**A table of nitrogen interstitials with their density of states near the Fermi level and maximum atomic spin moment**

For this exercise, the density of states near the Fermi level and maximum atomic spin moment of 7 nitrogen interstitials were calculated with PBE, using VASP 6.6.1, and collected in the table below.

| crystal | crystal structure | defect | DOS within 0.4 eV of the Fermi level (states/eV per atom) | max. spin moment of an atom (μB) |
|---|---|---|---|---|
| TiCoGe | P-62m | N interstitial, cell of 28 atoms | 0.761 | 0.449 |
| Ni | R-3m | N interstitial, +1.6% biaxial strain in the (111) plane, cell of 28 atoms | 1.537 | 0.670 |
| Fe | I4/mmm | N interstitial, cell of 33 atoms | 1.257 | 1.820 |
| CoRh | WC type | N interstitial, cell of 37 atoms | 1.179 | 1.938 |
| TiCrN2 | P4/mmm | N interstitial, cell of 33 atoms | 0.512 | 2.013 |
| ZrHfCrN3 | P3m1 | N interstitial, cell of 37 atoms | 0.285 | 2.442 |
| MnTe | NiAs type | N interstitial, cell of 37 atoms | 0.340 | 3.990 |

On the whole, the maximum atomic spin moment was smaller where the density of states near the Fermi level was higher. One exception was the N interstitial in Fe. Its density of states near the Fermi level of 1.257 states/eV per atom was higher than the 0.761 states/eV per atom of the N interstitial in TiCoGe, but its maximum atomic spin moment of 1.820 μB was larger than the 0.449 μB of the N interstitial in TiCoGe. The density of states near the Fermi level was highest for the N interstitial in Ni and lowest for the N interstitial in ZrHfCrN3, with values of 1.537 states/eV per atom and 0.285 states/eV per atom.